### Computed densities of states near the Fermi level for a set of crystals of space group P6_3/mmc

The densities of states near the Fermi level given below for 16 crystals of space group P6_3/mmc were obtained from PBE calculations performed with FLEUR MaX-R8.1. All calculations used structures that had been relaxed beforehand with r2SCAN. We note that the mean atomic mass follows from the composition and was not computed.

| crystal | DOS within 0.2 eV of the Fermi level (states/eV per atom) | mean atomic mass (u) |
|---|---|---|
| InHgO2 | 0.38 | 87 |
| HfTi3 | 1.09 | 81 |
| Al2Re | 0.36 | 80 |
| Zr2InN | 0.42 | 78 |
| Zr2MoN | 1.05 | 73 |
| ReB2 | 0.21 | 69 |
| Al3Ir | 0.24 | 68 |
| TiGe | 0.28 | 60 |
| Zr2CS | 0.20 | 57 |
| MoN | 0.38 | 55 |
| NbMoN2 | 0.29 | 54 |
| Al3Ag | 0.43 | 47 |
| TiMoN2 | 0.60 | 43 |
| VP | 1.01 | 41 |
| TiP | 0.38 | 39 |
| Al | 0.39 | 27 |

Across the table, the density of states near the Fermi level is highest for HfTi3 (1.09 states/eV per atom) and lowest for Zr2CS (0.20 states/eV per atom). No clear relation between the density of states near the Fermi level and the mean atomic mass is apparent in this table.